Calculated mean nearest-neighbour distance, transverse speed of sound, elastic constant C33 and elastic constant C13 for crystals that contain sulfur

Values of mean nearest-neighbour distance, transverse speed of sound, elastic constant C33 and elastic constant C13 for 13 crystals that contain sulfur are given below. They were computed with LAMMPS using Stillinger-Weber.

```
crystal	mean nearest-neighbour distance (Å)	transverse speed of sound (km/s)	C33 (GPa)	C13 (GPa)
ZnCd2S3 (P3m1)	2.4261	2.94	133.5	42.75
CdZnS2 (P3m1)	2.3855	2.91	135.2	48.91
Cd6TeS5 (P31m)	2.5479	2.68	112.2	30.03
Cd5HgSeS5 (P3m1)	2.5330	2.58	116.5	33.36
Zn6Te3Se2S (P3m1)	2.4969	2.52	117.4	51.65
Zn5SeS4 (R3m)	2.3520	2.50	130.0	63.38
Cd6Te2SeS3 (P3m1)	2.5848	2.29	99.9	30.56
Cd6TeSe4S (P3m1)	2.6113	2.28	99.0	29.95
Zn2HgS3 (P3m1)	2.3755	2.21	126.1	63.39
Cd8Te3Se4S (P3m1)	2.6243	2.14	91.5	29.21
Cd4Hg2Se5S (P3m1)	2.5978	2.07	97.4	32.66
ZnHg2S3 (I-4m2)	2.4461	1.80	96.8	59.78
Hg4Se3S (P3m1)	2.5942	1.57	87.5	39.16
```

Among the crystals listed, transverse speed of sound is highest for ZnCd2S3 and lowest for Hg4Se3S, with 2.94 km/s and 1.57 km/s respectively. The data show a general tendency for elastic constant C33 to increase as transverse speed of sound increases. One exception: transverse speed of sound is 2.68 km/s for Cd6TeS5 and 2.50 km/s for Zn5SeS4, while elastic constant C33 is 112.2 GPa for Cd6TeS5 and 130.0 GPa for Zn5SeS4, so the elastic constant C33 of Cd6TeS5 is lower despite its higher transverse speed of sound. The 5 crystals that contain mercury have a mean transverse speed of sound of 2.05 km/s. For the others, the mean is 2.53 km/s.